## Gap between filled and empty levels, substitution energy and change in volume per atom of point defects in crystals that contain calcium

The table lists gap between filled and empty levels, substitution energy and change in volume per atom for 11 point defects in crystals that contain calcium, calculated with PBE in Quantum ESPRESSO 7.5.

```
crystal,crystal structure,defect,gap between filled and empty levels (eV),substitution energy (eV),change in volume (%)
CaSnO3,cubic perovskite,"K-doped, cell of 40 atoms",0.00,3.229,0.6
Ca2WMoO8,I-4,"Y-doped, cell of 24 atoms",0.00,-0.110,-2.2
Ca2NCl,P-3m1,"O-doped, cell of 36 atoms",0.00,-2.602,-0.6
CaAlF5,C2/c,"Ge-doped, cell of 28 atoms",0.17,6.306,3.7
Ca2HN,P-3m1,"C-doped, cell of 36 atoms",0.41,3.912,1.4
Ca3PbF8,Cmmm,"S-doped, cell of 24 atoms",0.43,6.144,6.6
CaMgF4,Cmmm,"Sb-doped, cell of 24 atoms",1.01,5.809,6.2
SrCaTi2O6,I-42m,"Pb-doped, cell of 40 atoms",2.13,4.375,0.3
CaTi2PbO6,P4mm,"Ba-doped, cell of 40 atoms",2.16,-3.867,0.3
Na2CaOF2,P4/mmm,"Li-doped, cell of 24 atoms",2.23,-0.355,-2.1
CaF2,fluorite,"Cl-doped, cell of 24 atoms",6.48,3.466,6.0
```

Within this set, there is no evident tendency linking gap between filled and empty levels with change in volume per atom.

The energies listed are those of neutral defects, where atoms are exchanged with the pure elements.